This entry covers 11 germanium-doped crystals. Their change in volume per atom, distance to the site's neighbours, substitution energy and maximum gap near the Fermi level come from r2SCAN+D3(BJ) calculations run in the unnamed code.

| crystal | crystal structure | defect | change in volume (%) | mean distance to neighbours (Å) | substitution energy (eV) | max. gap near the Fermi level (eV) |
|---|---|---|---|---|---|---|
| HfS3 | P2_1/m | Ge-doped, cell of 32 atoms | 0.8 | 2.80 | 4.686 | 0.31 |
| WSe2 | P6_3/mmc | Ge-doped, cell of 54 atoms | 1.0 | 2.56 | 4.154 | 0.35 |
| GaCd2AgTe4 | I-42m | Ge-doped, cell of 32 atoms | 0.9 | 2.73 | 1.548 | 0.41 |
| SiC | P6_3mc | Ge-doped, cell of 48 atoms | 3.5 | 2.14 | 5.247 | 0.52 |
| YSc2InN4 | I-4m2 | Ge-doped, −0.75% biaxial strain in the (001) plane, cell of 40 atoms | 0.0 | 2.28 | 1.637 | 0.84 |
| GaS | R-3m | Ge-doped, cell of 28 atoms | 1.1 | 2.47 | 2.305 | 1.11 |
| CdCu2SiS4 | Pmn2_1 | Ge-doped, cell of 32 atoms | 0.9 | 2.23 | 1.009 | 1.32 |
| SnS2 | CdI2 type | Ge-doped, cell of 27 atoms | −1.4 | 2.45 | 0.925 | 1.65 |
| GaBiTeO6 | P312 | Ge-doped, cell of 54 atoms | 0.7 | 1.90 | 2.402 | 2.67 |
| LiNbO3 | R3c | Ge-doped, cell of 40 atoms | −1.7 | 1.91 | 6.768 | 3.51 |
| NaAlO2 | R-3m | Ge-doped, cell of 64 atoms | 1.5 | 2.05 | 6.748 | 4.52 |

The maximum gap near the Fermi level mostly falls as the distance to the site's neighbours rises. Ge-doped SnS2 and Ge-doped SiC go against this: Ge-doped SnS2 has a distance to the site's neighbours of 2.45 Å and Ge-doped SiC one of 2.14 Å, but the maximum gap near the Fermi level is 1.65 eV for Ge-doped SnS2 and 0.52 eV for Ge-doped SiC, so that of Ge-doped SnS2 is larger. The defect energies are for neutral defects and for atoms exchanged with the pure elements.